# Computed work function, density of states near the Fermi level and surface energy for a set of films with (110) faces

We calculated the work function, density of states near the Fermi level and surface energy of 9 films with (110) faces with PBEsol, using CP2K, and the results are collected in the following table.

| crystal | crystal structure | film | work function (eV) | DOS within 0.2 eV of the Fermi level (states/eV per atom) | surface energy (J/m²) |
|---|---|---|---|---|---|
| ZnCuO2(110) | Pmma | 3.9 Å | 5.198 | 1.15 | 0.442 |
| Li2InAg(110) | F-43m | 4.6 Å | 3.565 | 0.45 | 0.833 |
| LuYAgOs(110) | F-43m | 7.2 Å | 3.716 | 0.75 | 1.504 |
| ZrVC2(110) | P4/mmm | 4.4 Å | 3.398 | 0.62 | 1.509 |
| TiTa2W2C5(110) | I4/mmm | 6.6 Å | 3.950 | 0.54 | 1.767 |
| MnZn(110) | CsCl type | 4.2 Å | 4.378 | 1.41 | 1.785 |
| Pt(110) | fcc | 20.8 Å | 5.452 | 1.78 | 2.418 |
| TaAlCo2(110) | P4/mmm | 5.9 Å | 4.650 | 0.77 | 2.516 |
| WMo2(110) | I4/mmm | 11.1 Å | 4.618 | 0.72 | 3.300 |

The work function ranges from 3.398 eV for ZrVC2(110) to 5.452 eV for Pt(110). In general, a higher density of states near the Fermi level is accompanied by a larger work function. An exception is MnZn(110): its density of states near the Fermi level (1.41 states/eV per atom) is higher than that of TaAlCo2(110) (0.77 states/eV per atom), yet its work function (4.378 eV) is smaller than that of TaAlCo2(110) (4.650 eV).